**Gap between filled and empty levels and maximum shift of a host atom of point defects in crystals that contain sulfur**

This table gives calculated values of the gap between filled and empty levels and maximum shift of a host atom for 18 point defects in crystals that contain sulfur, obtained with PBE+D3(BJ) in GPAW.

```
crystal      crystal structure                                                                     defect  gap between filled and empty levels (eV)  max. shift of a host atom (Å)
ZrHfS4                    P2/m                                        Hf-on-Zr antisite, cell of 24 atoms                                     0.739                           0.01
SnSeS                     P3m1                          Se-on-Sn antisite (site 1 of 2), cell of 24 atoms                                     0.638                           0.04
Ga4TeSe2S                 P3m1                                        Se-on-Te antisite, cell of 32 atoms                                     0.617                           0.05
GaInSeS                  P-6m2                                         Se-on-S antisite, cell of 32 atoms                                     0.612                           0.04
WMoSe2S2                 P-6m2                                         Mo-on-W antisite, cell of 24 atoms                                     0.591                           0.01
Sn3SeS5                   P3m1                                  S vacancy (site 1 of 5), cell of 35 atoms                                     0.567                           0.70
W3MoSe6S2                 P3m1                           S-on-Se antisite (site 3 of 6), cell of 36 atoms                                     0.544                           0.03
Mo4Te2Se3S3               P3m1                           Se-on-S antisite (site 1 of 3), cell of 36 atoms                                     0.155                           0.04
Ga4Te2SeS                 P3m1                                 Se vacancy (site 1 of 2), cell of 47 atoms                                     0.129                           0.40
MoS2                  P6_3/mmc        S vacancy, +2% biaxial strain in the (0001) plane, cell of 23 atoms                                     0.041                           0.05
Mo2SeS3                 Pmn2_1                        Mo vacancy (next to 3 S and 3 Se), cell of 23 atoms                                     0.021                           0.43
ZrHfSeS3                  P3m1                                          Zr interstitial, cell of 25 atoms                                     0.000                           2.70
Ga4Se3S                   P3m1                                          Ga interstitial, cell of 33 atoms                                     0.000                           0.22
HfS2                 CdI2 type  Hf interstitial, −3% biaxial strain in the (0001) plane, cell of 28 atoms                                     0.000                           0.14
CuBiSCl2                  Cmcm                                         Bi-on-S antisite, cell of 30 atoms                                     0.000                           0.80
BiSCl                     Pnma                                         Cl-on-S antisite, cell of 24 atoms                                     0.000                           0.31
Ga4TeSeS2                 P3m1                                  S vacancy (site 1 of 2), cell of 31 atoms                                     0.000                           0.13
Hf2Se3S                   P3m1                                 Se vacancy (site 1 of 6), cell of 35 atoms                                     0.000                           0.36
```

Among the 4 crystals that contain hafnium, the maximum shift of a host atom averages 0.80 Å, and among the others it averages 0.23 Å. There is a general tendency for the maximum shift of a host atom to be smaller where the gap between filled and empty levels is larger. The S vacancy in Sn3SeS5 and the S vacancy in Ga4TeSeS2 run against this tendency. Although the gap between filled and empty levels of the S vacancy in Sn3SeS5 is larger, 0.567 eV as against 0.000 eV, its maximum shift of a host atom (0.70 Å) is larger than that of the S vacancy in Ga4TeSeS2 (0.13 Å). The tendency is also broken by the Se-on-Te antisite in Ga4TeSe2S and the S-on-Se antisite in W3MoSe6S2. Although the gap between filled and empty levels of the Se-on-Te antisite in Ga4TeSe2S is larger, at 0.617 eV against 0.544 eV, its maximum shift of a host atom of 0.05 Å is larger than the 0.03 Å of the S-on-Se antisite in W3MoSe6S2.